## Band gap, electron affinity and ionisation energy across a set of films that contain selenium

Below are band gap, electron affinity and ionisation energy for 10 films that contain selenium. Every value is a calculated result. The calculations used HSE06@PBE and were run in GPAW. The calculations start from structures that had already been relaxed with LDA.

<table>
<tr><th>crystal</th><th>crystal structure</th><th>film</th><th>band gap (eV)</th><th>electron affinity (eV)</th><th>ionisation energy (eV)</th></tr>
<tr><td>Ag2Se(100)</td><td>Cmcm</td><td>9.0 Å</td><td>1.358</td><td>4.6</td><td>5.96</td></tr>
<tr><td>MgSnSeS(11-20)</td><td>R3m</td><td>7.8 Å</td><td>1.917</td><td>3.1</td><td>5.03</td></tr>
<tr><td>GaTlSe2(100)</td><td>I4/mcm</td><td>7.8 Å</td><td>1.324</td><td>4.8</td><td>6.11</td></tr>
<tr><td>Zn2TeSe(11-20)</td><td>P3m1</td><td>8.2 Å</td><td>2.891</td><td>3.1</td><td>5.99</td></tr>
<tr><td>MgHgSe2(11-20)</td><td>P3m1</td><td>4.3 Å</td><td>3.034</td><td>3.5</td><td>6.49</td></tr>
<tr><td>Zn2CdSe3(11-20)</td><td>P3m1</td><td>4.0 Å</td><td>3.187</td><td>3.2</td><td>6.36</td></tr>
<tr><td>Zn3SeS2(100)</td><td>Imm2</td><td>5.7 Å</td><td>3.322</td><td>3.3</td><td>6.59</td></tr>
<tr><td>Zn2SeS(11-20)</td><td>P3m1</td><td>7.7 Å</td><td>3.566</td><td>3.1</td><td>6.64</td></tr>
<tr><td>Cd2SeS(100)</td><td>Pmn2_1</td><td>4.2 Å</td><td>3.158</td><td>3.4</td><td>6.56</td></tr>
<tr><td>Mg2SeS(11-20)</td><td>R3m</td><td>10.1 Å</td><td>3.937</td><td>2.9</td><td>6.83</td></tr>
</table>

The ionisation energy and the band gap mostly rise together. Where the ionisation energy is higher, the band gap is usually larger too. Compare GaTlSe2(100) with MgSnSeS(11-20). The ionisation energy is 6.11 eV for GaTlSe2(100) and 5.03 eV for MgSnSeS(11-20), so it is higher for GaTlSe2(100). The band gap is 1.324 eV for GaTlSe2(100) and 1.917 eV for MgSnSeS(11-20), which is smaller for GaTlSe2(100). The band gap is largest for Mg2SeS(11-20) (3.937 eV) and smallest for GaTlSe2(100) (1.324 eV).